Table of Fermi velocity and density of states near the Fermi level for crystals of space group P4/mmm

This table holds the Fermi velocity and density of states near the Fermi level of 19 crystals of space group P4/mmm. The numbers come from SCAN calculations run in VASP. Structure relaxation was a separate step. It used another method, PBEsol. The mean atomic mass is taken from the formula. It is not a result of the calculations.

| crystal | mean Fermi velocity (×10⁵ m/s) | DOS within 0.2 eV of the Fermi level (states/eV per atom) | mean atomic mass (u) |
|---|---|---|---|
| Cu2AuSn | 11.0 | 0.284 | 111 |
| GaInAs2 | 9.7 | 0.347 | 84 |
| InAuAs2 | 9.5 | 0.434 | 115 |
| HfNbN2 | 8.9 | 0.409 | 75 |
| LaHfN2 | 8.2 | 0.238 | 86 |
| InTlAs2 | 8.2 | 0.372 | 117 |
| TiTaCN | 8.0 | 0.346 | 64 |
| NbAlIr2 | 7.1 | 0.426 | 126 |
| HgPbSeS | 6.5 | 0.257 | 130 |
| Al2CoIr | 6.5 | 0.216 | 76 |
| NbMoN2 | 5.7 | 0.585 | 54 |
| ZnAlRe2 | 5.6 | 0.838 | 116 |
| Co2SiGe | 5.1 | 0.349 | 55 |
| NbAlCo2 | 4.3 | 0.646 | 59 |
| CeHfN2 | 4.3 | 0.659 | 87 |
| LaMnZn2 | 4.2 | 0.669 | 81 |
| TiZnPd2 | 3.4 | 0.717 | 82 |
| ScCrGa2 | 3.1 | 0.698 | 59 |
| Fe2PdRu | 2.5 | 1.070 | 80 |

Of all crystals in the table, Cu2AuSn has the highest Fermi velocity (11.0 ×10⁵ m/s). Fe2PdRu has the lowest Fermi velocity (2.5 ×10⁵ m/s). As a rule, a higher Fermi velocity comes with a lower density of states near the Fermi level. There may be exceptions. The trend is not strict. For InAuAs2 the Fermi velocity is 9.5 ×10⁵ m/s, for HgPbSeS it is 6.5 ×10⁵ m/s. So InAuAs2 has the higher Fermi velocity. But the density of states near the Fermi level of InAuAs2 (0.434 states/eV per atom) is higher than that of HgPbSeS (0.257 states/eV per atom). Of the crystals listed, 3 contain indium. Their Fermi velocity averages 9.1 ×10⁵ m/s, against 5.9 ×10⁵ m/s for the others.